Crystals of space group Pm: calculated transverse speed of sound and maximum zone-centre phonon frequency without LO shift

Using UPET 0.3.1 with PET-OMat-S, I obtained transverse speed of sound and maximum zone-centre phonon frequency without LO shift for 14 crystals of space group Pm. These are listed in the table.

```
crystal,transverse speed of sound (km/s),"max. phonon at Γ, no LO shift (cm⁻¹)"
HfVW2Si4,3.01,444.4
ZrHf3Si3Ge,2.99,382.4
ZrTa3Si4,3.23,434.5
Ge3PbTe2SeS,1.58,249.3
ZrZnAl2N4,4.03,737.7
CoAgPdSn,1.58,198.9
Hf3NiSi4,2.30,417.3
Zr2HfMoSi4,3.59,401.4
Ga4TeSeS2,1.77,340.9
Ta3Ir4MoSi4,2.70,441.3
MgZnCd2S4,2.31,322.9
Co3IrSi4,3.42,457.4
AlIn2AsN4,2.70,746.9
ZrHfN,3.22,511.3
```

In most cases I see a higher maximum zone-centre phonon frequency without LO shift go along with a higher transverse speed of sound. Zr2HfMoSi4 and AlIn2AsN4 are an exception. Zr2HfMoSi4 has the higher transverse speed of sound (3.59 km/s against 2.70 km/s). Yet its maximum zone-centre phonon frequency without LO shift is lower, at 401.4 cm⁻¹ against 746.9 cm⁻¹.

Whether every crystal listed here can actually be made is not settled by calculations of this kind. Some are known only on paper.